This table gives computed mean nearest-neighbour distance and lattice parameter b for 19 crystals of space group Amm2 that contain oxygen. The calculations used PET-OMAD-S+D3(BJ) as implemented in UPET 0.3.1. The calculations do not produce the mean atomic mass. We obtain it from the formula of each crystal.

| crystal | mean atomic mass (u) | mean nearest-neighbour distance (Å) | b (Å) |
|---|---|---|---|
| BaTi2PbO6 | 54 | 2.0299 | 5.58 |
| ZrHf2TiO8 | 52 | 1.9919 | 6.99 |
| Li8SnPbO8 | 28 | 1.9224 | 8.16 |
| ZrHf3O8 | 63 | 2.0542 | 7.09 |
| PbZrO3 | 69 | 2.0896 | 5.83 |
| BaZr2PbO6 | 62 | 2.1518 | 5.85 |
| ZrHf2GeO8 | 54 | 1.9484 | 6.85 |
| Li8SiSnO8 | 18 | 1.8252 | 7.75 |
| BaSn2PbO6 | 68 | 2.1526 | 5.76 |
| ZrHf2SiO8 | 50 | 1.9048 | 6.60 |
| KScHf2O6 | 54 | 2.0698 | 5.61 |
| Ca2ZrTiO6 | 32 | 1.9759 | 5.60 |
| BaSrTi2O6 | 42 | 2.0740 | 5.53 |
| BaTiO3 | 47 | 2.0686 | 5.61 |
| Mg3CdO4 | 31 | 1.9790 | 7.81 |
| Li8ZrSnO8 | 22 | 1.9152 | 8.11 |
| ZnBe3O4 | 20 | 1.6514 | 6.67 |
| Ta3NbO10 | 57 | 1.8646 | 7.10 |
| ZrTiPb2O6 | 65 | 2.0092 | 5.73 |

The mean nearest-neighbour distance reaches its maximum of 2.1526 Å for BaSn2PbO6. Its minimum, 1.6514 Å, belongs to ZnBe3O4. A larger mean nearest-neighbour distance usually goes with a higher mean atomic mass in this set.

Compare BaSrTi2O6 with Ta3NbO10. The mean nearest-neighbour distance is larger for BaSrTi2O6 (2.0740 Å against 1.8646 Å). The mean atomic mass is lower for BaSrTi2O6 (42 u against 57 u). The comparison of KScHf2O6 with ZrTiPb2O6 gives another counterexample. For KScHf2O6, the mean nearest-neighbour distance is 2.0698 Å, and for ZrTiPb2O6, it is 2.0092 Å. Despite the larger mean nearest-neighbour distance, KScHf2O6 has a mean atomic mass of 54 u, which is lower than the 65 u of ZrTiPb2O6. With mean nearest-neighbour distances of 1.9224 Å and 1.9048 Å, Li8SnPbO8 and ZrHf2SiO8 are almost equal in mean nearest-neighbour distance. Their mean atomic masses, 28 u and 50 u, are well apart.